# Computed minimum direct gaps, crystals that contain tantalum

Calculated values of minimum direct gaps follow for 6 crystals that contain tantalum. Method: r2SCAN. Program: the unnamed code. The structures used here were relaxed in advance at the PBE level. Mean atomic mass is taken from the formula rather than calculated.

| crystal | structure | mean atomic mass (u) | minimum direct gap (eV) |
|---|---|---|---|
| Li2TaSbO6 | R-3 | 41.26 | 3.84 |
| Li2TaNbO6 | R-3 | 38.37 | 3.38 |
| TaAlN2O | Cc | 50.39 | 3.51 |
| Li2TaPO6 | R-3 | 32.18 | 4.33 |
| Li2TaAsO6 | R-3 | 36.57 | 3.56 |
| Ba2TaGaO6 | P4/mmm | 62.13 | 2.17 |

As a rule, though with exceptions, a crystal with a larger minimum direct gap here has a lower mean atomic mass. Li2TaSbO6 goes against this. Its minimum direct gap is larger than that of Li2TaNbO6 (3.84 eV against 3.38 eV), yet its mean atomic mass is higher (41.26 u against 38.37 u). The smallest minimum direct gap is that of Ba2TaGaO6, 2.17 eV. The largest is that of Li2TaPO6, 4.33 eV. Along Li2TaPO6 4.33 eV, Li2TaAsO6 3.56 eV, Li2TaSbO6 3.84 eV only one element changes, moving down its group. The minimum direct gap does not follow a single direction. The minimum direct gap hardly differs between TaAlN2O and Li2TaAsO6, 3.51 eV and 3.56 eV. Their mean atomic mass does: 50.39 u and 36.57 u.